### Films with (110) faces and their band gap and ionisation energy

For 14 films with (110) faces, we calculated the band gap and ionisation energy with PBEsol, running Quantum ESPRESSO. Here is what came out.

| crystal | crystal structure | film | band gap (eV) | ionisation energy (eV) |
|---|---|---|---|---|
| In2PN(110) | – | 8 Å, N at the surface | 0.2 | 4.872 |
| LiAsSe2(110) | C2/m | 10.9 Å | 0.5 | 5.110 |
| GaInP2(110) | I-42d | 6.0 Å | 0.5 | 5.327 |
| GeSnSeS(110) | Pmc2_1 | 11.7 Å | 0.8 | 4.893 |
| BaLi4P2(110) | I4_1/amd | 6.6 Å | 1.1 | 3.257 |
| Mg3BrF5(110) | – | 10 Å, Br at the surface | 1.1 | 4.891 |
| ZrSiO4(110) | F-43m | 8.8 Å | 1.1 | 5.903 |
| GaAgTe2(110) | I-42d | 8.9 Å | 1.2 | 5.177 |
| Si3Ge(110) | Pmn2_1 | 10.4 Å, H-capped | 1.3 | 4.913 |
| ZnCd2Te3(110) | Cmc2_1 | 4.4 Å | 2.4 | 5.671 |
| TaBiO4(110) | I4_1/amd | 7.9 Å | 3.0 | 7.392 |
| RbBr(110) | rock salt | 14.5 Å | 3.8 | 5.497 |
| NaCl(110) | rock salt | 11.9 Å | 4.4 | 6.264 |
| Li3Al3Br2F10(110) | – | 9 Å, Br at the surface | 4.5 | 7.348 |

The band gap is largest for Li3Al3Br2F10(110) and smallest for In2PN(110), with values of 4.5 eV and 0.2 eV. Where the ionisation energy is higher, the band gap is usually larger too.

A case that breaks the pattern is LiAsSe2(110) next to BaLi4P2(110). Its ionisation energy is higher, 5.110 eV compared with 3.257 eV, and still its band gap is smaller, 0.5 eV compared with 1.1 eV. Averaged over the 3 crystals that contain bromine, the band gap is 3.1 eV. The other crystals average 1.5 eV.